# Table of maximum gap near the Fermi level, change in volume per atom and distance to the site's neighbours for point defects in crystals that contain selenium

The table covers 9 point defects in crystals that contain selenium. Each row gives the maximum gap near the Fermi level, change in volume per atom and distance to the site's neighbours as calculated with PBE+D3(BJ) in VASP 6.6.1.

| crystal | crystal structure | defect | max. gap near the Fermi level (eV) | change in volume (%) | mean distance to neighbours (Å) |
|---|---|---|---|---|---|
| WSe2 | P6_3/mmc | 25% Br, +1% biaxial strain in the (0001) plane | 0.32 | 3.01 | 2.712 |
| W2Se3S | Pmn2_1 | 16.7% Sb | 0.47 | 2.40 | 2.828 |
| GaIn3Se4 | P3m1 | 6.25% Sb, −2% biaxial strain in the (0001) plane | 0.40 | 1.05 | 2.850 |
| Sb2SeSI2 | Pmn2_1 | Pb-doped, cell of 24 atoms | 1.39 | 0.34 | 3.044 |
| HfSnSeS3 | P3m1 | Zr-doped, cell of 24 atoms | 0.41 | 0.08 | 2.622 |
| BiSeI | Pnma | 25% As | 0.75 | -0.12 | 2.811 |
| Sn5Se3S7 | P3m1 | 4.76% As | 0.29 | -1.08 | 2.699 |
| SiSe2 | Ibam | Fe-doped, cell of 36 atoms | 0.27 | -1.52 | 2.337 |
| In2TeSe | R3m | 25% Zn, −4.5% biaxial strain in the (0001) plane | 0.36 | -4.78 | 2.589 |

Fe-doped SiSe2 sits at the low end with a distance to the site's neighbours of 2.337 Å, and Pb-doped Sb2SeSI2 at the high end with 3.044 Å. There is a tendency for the distance to the site's neighbours to be larger where the maximum gap near the Fermi level is larger. An exception to this is Zr-doped HfSnSeS3 compared with WSe2 with 25% Br. Its maximum gap near the Fermi level is larger (0.41 eV against 0.32 eV), and still its distance to the site's neighbours (2.622 Å) is smaller than that of WSe2 with 25% Br (2.712 Å).